**Computed net spin moment per atom and Poisson's ratio across crystals of two elements**

Calculated values of net spin moment per atom and Poisson's ratio are given for 9 crystals of two elements. The calculations used PBEsol in the unnamed plane-wave code.

```
crystal,structure,net moment per atom (μB),Poisson's ratio
Ti3Ni2,P-3m1,0.4,0.391
Co3Pt,Cu3Au type,1.4,0.293
CoPt,R-3m,1.1,0.288
Co2B,antifluorite,0.4,0.388
MnTe,rock salt,2.1,0.248
TaCo5,C2/m,0.8,0.309
Fe5B2,C2/c,1.3,0.289
ZnCo,P6/mmm,0.6,0.320
Fe3Co5,I4/mmm,1.9,0.328
```

Values of Poisson's ratio range from 0.248 for MnTe to 0.391 for Ti3Ni2. On the whole, the Poisson's ratio falls as the net spin moment per atom rises. Compare Fe3Co5 with CoPt: the net spin moment per atom is 1.9 μB against 1.1 μB, so larger for Fe3Co5, while the Poisson's ratio of Fe3Co5 is higher, 0.328 against 0.288.